This entry gives the calculated Debye temperature, shear modulus and longitudinal speed of sound for 9 crystals of space group P3m1, obtained with PBEsol in the unnamed code.

```
crystal      elastic Debye temperature (K)  shear modulus (GPa)  longitudinal speed of sound (km/s)
ScAlInN3                               697               127.81                               8.042
WSiN2                                  549               124.20                               6.934
Al3GaP2N2                              532                52.30                               7.475
Ga2AsP                                 378                48.04                               5.435
Al2GaB3Sb6                             304                36.20                               4.662
Al2GaBiAs2                             271                30.14                               4.339
In6SbP5                                261                27.45                               4.417
Zn2Cd2Te3Se                            184                16.70                               3.446
ZnCd3Te2Se2                            183                16.32                               3.486
```

ScAlInN3 shows the highest shear modulus in the table, at 127.81 GPa, while ZnCd3Te2Se2 shows the lowest shear modulus, at 16.32 GPa. The order by Debye temperature and the order by shear modulus match without exception. Averaged over the 3 crystals that contain nitrogen, the shear modulus is 101.44 GPa. The remaining crystals average 29.14 GPa.